This table holds band gaps of 14 crystals that contain bismuth. None of it is measured. I calculated everything with r2SCAN in GPAW. The geometries come from an earlier r2SCAN+D3(BJ) relaxation. The mean atomic mass is not computed. I derived it from the formula.

| crystal | structure | mean atomic mass (u) | band gap (eV) |
|---|---|---|---|
| BiF5 | P6_3/mmc | 51 | 2.96 |
| LiBiSCl2 | Cmcm | 64 | 2.73 |
| AgBiSCl2 | Cmcm | 84 | 1.33 |
| Bi2IClO2 | Pmn2_1 | 102 | 2.41 |
| Bi2S2ICl | Pmn2_1 | 107 | 2.14 |
| GaBiTeSe2 | P3m1 | 113 | 0.00 |
| Bi3Sb3Se4S2 | P3m1 | 114 | 0.00 |
| Bi2Se2ICl | Pmn2_1 | 123 | 1.79 |
| SiBiTe3 | P-31m | 124 | 0.96 |
| SiGeBi2Te6 | P31m | 128 | 0.78 |
| Bi2Se3 | R-3m | 131 | 0.60 |
| GeBiTe3 | P-31m | 133 | 0.51 |
| BiSbTe2Se | P2/m | 133 | 0.32 |
| Bi2Te3 | R-3m | 160 | 0.67 |

Where the mean atomic mass is higher, the band gap is mostly smaller. One exception: Bi2Te3 has a higher mean atomic mass than GaBiTeSe2, 160 u against 113 u, but its band gap is larger, 0.67 eV against 0.00 eV.